# Crystals that contain aluminium, calculated formation energy, density of states near the Fermi level and density

This table holds calculated formation energy, density of states near the Fermi level and density for 12 crystals that contain aluminium. The method was PBEsol, and the program was the unnamed code.

```
crystal             formation energy (eV/atom)  DOS within 0.2 eV of the Fermi level (states/eV per atom)  density (g/cm³)
Ti4Al5Ag (P4/mmm)                       −0.362                                                       0.74              4.6
TiNbAl5Mo (P4/mmm)                      −0.275                                                       0.59              4.9
Ti6AlGaC2 (P4/mmm)                      −0.672                                                       0.59              4.8
Li2TiAl (Heusler)                        0.086                                                       0.57              2.5
MnAl2Ni (P4/mmm)                        −0.453                                                       0.57              5.9
TiAlCu2 (Heusler)                       −0.328                                                       0.42              6.3
Al3Ni2Ag3 (P4mm)                        −0.107                                                       0.37              7.6
AlGaBiN (Pmm2)                          −0.094                                                       0.35              6.8
LiAlGa (P6_3/mmc)                       −0.157                                                       0.31              3.4
Al2Cu3Ag3 (R-3m)                        −0.075                                                       0.27              8.3
Hf2NbAlN4 (I-4m2)                       −1.454                                                       0.22             10.4
Zr2HfAlN4 (I-4m2)                       −1.632                                                       0.20              8.3
```

Of all entries, Ti4Al5Ag shows the highest density of states near the Fermi level, 0.74 states/eV per atom. At the other end is Zr2HfAlN4, with 0.20 states/eV per atom. A higher density of states near the Fermi level usually goes with a lower density in this table. Not all pairs follow the trend. MnAl2Ni has a higher density of states near the Fermi level than LiAlGa (0.57 states/eV per atom vs. 0.31 states/eV per atom). Its density is higher, though: 5.9 g/cm³ vs. 3.4 g/cm³. The same break in the trend appears for Ti4Al5Ag and Li2TiAl. The density of states near the Fermi level of Ti4Al5Ag (0.74 states/eV per atom) is higher than that of Li2TiAl (0.57 states/eV per atom). Even so, the density of Ti4Al5Ag (4.6 g/cm³) is higher than that of Li2TiAl (2.5 g/cm³). The 5 crystals that contain titanium have a mean density of states near the Fermi level of 0.58 states/eV per atom. The rest average 0.33 states/eV per atom.